### Computed minimum direct gap, ionisation energy and electron affinity for films with (010) faces

Listed below are the minimum direct gap, ionisation energy and electron affinity of 7 films with (010) faces, as calculated in VASP with r2SCAN. Prior to these calculations, the crystal structures were relaxed with PBE.

```
crystal	crystal structure	film	minimum direct gap (eV)	ionisation energy (eV)	electron affinity (eV)
BaSeS(010)	Cc	7.4 Å	1.4	3.94	2.582
SnPbTeS(010)	Cm	8.8 Å	1.3	4.73	3.546
RbAlO2(010)	Pna2_1	11.9 Å	3.4	4.76	1.362
B2AsN(010)	C2/m	6.6 Å	0.3	5.11	4.787
SnS(010)	Pnma	8.1 Å	1.4	5.29	4.001
Al3AsP2(010)	Imm2	5.9 Å	0.9	5.55	5.086
AlGaInP3(010)	Imm2	8.0 Å	1.9	5.62	4.083
```

Among these crystals, the electron affinity is largest for Al3AsP2(010) (5.086 eV) and smallest for RbAlO2(010) (1.362 eV). Crystals with a higher ionisation energy tend to have a larger electron affinity as well, although the relation is not strict. Compared with BaSeS(010), RbAlO2(010) has the higher ionisation energy (4.76 eV against 3.94 eV) and nevertheless the smaller electron affinity (1.362 eV against 2.582 eV), contrary to the tendency. SnPbTeS(010) and RbAlO2(010) have nearly the same ionisation energy (4.73 eV and 4.76 eV), yet their electron affinity differs clearly (3.546 eV against 1.362 eV).